### Comparison of crystals that contain silver by density and mean nearest-neighbour distance

The table lists density and mean nearest-neighbour distance for 12 crystals that contain silver, calculated with r2SCAN in VASP 6.6.1.

```
crystal              density (g/cm³)  mean nearest-neighbour distance (Å)
InAg (P2/m)                      8.9                                 2.91
NaAgCl2 (P4/nmm)                 3.9                                 2.77
Cu2AgSn (Amm2)                   9.3                                 2.70
Li2Al3Ag3 (Pmmm)                 5.5                                 2.68
YAgSe2 (P3m1)                    5.6                                 2.68
In3AgSbAsSe2 (Pmm2)              5.6                                 2.67
Al3Cu4Ag3 (P3m1)                 7.6                                 2.62
AlCu2Ag (R3m)                    8.0                                 2.54
Co2AgPd2Si5 (P4mm)               7.3                                 2.50
Ag5SbS4 (Cmc2_1)                 6.2                                 2.49
GaCd4AgO6 (P2/m)                 7.9                                 2.21
LiAg3Pd2H4 (Amm2)                8.1                                 1.82
```

At the top in mean nearest-neighbour distance stands InAg with 2.91 Å, at the bottom LiAg3Pd2H4 with 1.82 Å. The density and the mean nearest-neighbour distance show no clear relation here. With almost equal densities (8.0 g/cm³ and 8.1 g/cm³), AlCu2Ag and LiAg3Pd2H4 still differ clearly in mean nearest-neighbour distance: 2.54 Å against 1.82 Å.